The table lists the volume per atom and Debye temperature of 15 crystals that contain scandium, calculated with PET-OMat-S+D3(BJ) in UPET.

```
crystal       structure  volume per atom (Å³)  elastic Debye temperature (K)
Cs2NaScCl6        Fm-3m                28.830                            225
ScInN2            P-4m2                15.027                            397
ScAlInN3             Cm                13.278                            513
YScIn2N4            R3m                12.744                            549
ScAl2Ga2InN6         Cm                12.182                            581
Sc2GaIn2N5           Cm                11.518                            584
Sc2AlIn3N6         P2/m                11.544                            601
Y2Sc3In2N7          R3m                12.530                            604
YScAlInN4          P2/m                11.578                            626
Y2ScAlN4           C2/m                12.098                            667
YSc3InN5             Cm                12.167                            669
YSc2N3            P-3m1                12.254                            763
ScHO2              Pa-3                 8.836                            770
Sc4AlInN6          Cmmm                11.072                            785
Sc6AlInN8          Pmmm                11.087                            796
```

In most cases the Debye temperature is lower where the volume per atom is larger. For YSc2N3 and Sc2GaIn2N5 the trend does not hold: YSc2N3 has the larger volume per atom (12.254 Å³, 11.518 Å³ for Sc2GaIn2N5), and its Debye temperature of 763 K is higher than the 584 K of Sc2GaIn2N5. YSc3InN5 and Sc2AlIn3N6 also depart from the trend. YSc3InN5 has the larger volume per atom (12.167 Å³ against 11.544 Å³), but its Debye temperature is higher than that of Sc2AlIn3N6 (669 K against 601 K). The Debye temperature of Sc6AlInN8, 796 K, is the maximum of the set. The minimum, 225 K, belongs to Cs2NaScCl6. These calculations do not establish whether all of these crystals can be synthesised. Some are known only as computed structures.